This table covers 15 crystals that contain selenium. Its columns hold the densities of states near the Fermi level, which we obtain from r2SCAN+rVV10 calculations in VASP. The calculations start from crystal structures that rev-vdW-DF2 has already relaxed. We obtain the mean atomic mass from the formula alone, not from the calculations.

```
crystal,structure,mean atomic mass (u),DOS within 0.2 eV of the Fermi level (states/eV per atom)
Fe2SeSO,P-6m2,47.74,0.857
Mo2SeS3,P3m1,61.18,0.375
Ti3Te2Se2S2,C2/m,68.98,0.274
Cr2SeI2O,Pmm2,75.46,0.299
TiPbSe2S2,P3m1,79.52,0.205
TiVPtSe6,P3m1,85.30,0.371
WSnSe2S2,P2/m,87.44,0.340
TaWSeS3,P3m1,89.99,0.393
ZrVPtSe6,P3m1,90.12,0.331
Zn2SnTe2Se,P3m1,97.27,0.136
VPtTe2Se2,P2/m,109.86,0.487
TaWSe4,P2/m,113.45,0.482
WPbSe4,P2/m,117.82,0.323
In3BiTe4Se2,R3m,122.18,0.188
PtTeSe,P3m1,133.88,0.297
```

The density of states near the Fermi level does not follow the mean atomic mass in any clear way across these crystals. The density of states near the Fermi level ranges from 0.136 states/eV per atom for Zn2SnTe2Se to 0.857 states/eV per atom for Fe2SeSO.

Such calculations say nothing about whether each crystal can be made. Some of the crystals listed exist only on paper.